## Crystals that contain nitrogen: calculated density of states near the Fermi level and Fermi velocity

The table lists the density of states near the Fermi level and Fermi velocity of 10 crystals that contain nitrogen. We calculate all values with LDA in CP2K. The geometries stem from an earlier relaxation at the PBE level. These results say nothing about whether all the crystals can be made, and several of them are so far only hypothetical.

| crystal | structure | DOS within 0.2 eV of the Fermi level (states/eV per atom) | mean Fermi velocity (×10⁵ m/s) |
|---|---|---|---|
| ZrInCN | P4/mmm | 0.215 | 7.4 |
| MoN | I4/mmm | 0.474 | 4.8 |
| VMoN2 | P-6m2 | 0.481 | 4.2 |
| Ti2CN | P-3m1 | 0.429 | 3.7 |
| TiMoHN | R3m | 0.466 | 3.6 |
| Ti2PN | R-3m | 0.395 | 2.9 |
| VN | NiAs type | 0.497 | 2.8 |
| ZnNiIN | R3m | 0.539 | 2.6 |
| VN | wurtzite | 0.507 | 2.2 |
| Co2NCl | P3m1 | 1.519 | 1.0 |

The highest Fermi velocity belongs to ZrInCN (7.4 ×10⁵ m/s) and the lowest Fermi velocity to Co2NCl (1.0 ×10⁵ m/s). A higher density of states near the Fermi level mostly goes with a lower Fermi velocity in this set. Compared with Ti2PN, MoN has a higher density of states near the Fermi level (0.474 states/eV per atom against 0.395 states/eV per atom), yet a higher Fermi velocity (4.8 ×10⁵ m/s against 2.9 ×10⁵ m/s), contrary to the trend.